## Computed Fermi velocity and density of states near the Fermi level for crystals of space group F-43m that contain molybdenum

The table that follows gathers 9 crystals of space group F-43m that contain molybdenum together with their Fermi velocity and density of states near the Fermi level. The values are not measured but calculated, with r2SCAN as implemented in the unnamed code. The mean atomic mass in the table is not a result of the calculations. It follows directly from the chemical formula.

| crystal | mean atomic mass (u) | mean Fermi velocity (×10⁵ m/s) | DOS within 0.2 eV of the Fermi level (states/eV per atom) |
|---|---|---|---|
| AlCu2Mo | 63 | 4.3 | 0.464 |
| NbNiWMo | 108 | 2.8 | 1.134 |
| TiAlWMo | 89 | 2.6 | 0.985 |
| TiTaIrMo | 129 | 4.8 | 0.249 |
| TaWMo2 | 139 | 7.6 | 0.411 |
| TiVIrMo | 97 | 3.5 | 0.313 |
| TiNiWMo | 97 | 2.7 | 1.219 |
| ZrTiIrMo | 107 | 3.8 | 0.802 |
| TaAlWMo | 122 | 3.7 | 1.010 |

Of the crystals in the table, TaWMo2 has the highest Fermi velocity, 7.6 ×10⁵ m/s, and TiAlWMo the lowest, 2.6 ×10⁵ m/s. A higher density of states near the Fermi level goes, in most cases, with a lower Fermi velocity. I note an exception in AlCu2Mo and TiVIrMo. Although AlCu2Mo has a higher density of states near the Fermi level (0.464 states/eV per atom) than TiVIrMo (0.313 states/eV per atom), its Fermi velocity of 4.3 ×10⁵ m/s is higher than the 3.5 ×10⁵ m/s found for TiVIrMo. NbNiWMo and TiAlWMo also run against the tendency: the density of states near the Fermi level is 1.134 states/eV per atom for NbNiWMo and 0.985 states/eV per atom for TiAlWMo, yet the Fermi velocity is 2.8 ×10⁵ m/s for NbNiWMo and 2.6 ×10⁵ m/s for TiAlWMo, so the Fermi velocity of NbNiWMo is higher. Averaged over the 3 crystals that contain tantalum, the Fermi velocity is 5.4 ×10⁵ m/s. For the remaining crystals the mean is 3.3 ×10⁵ m/s.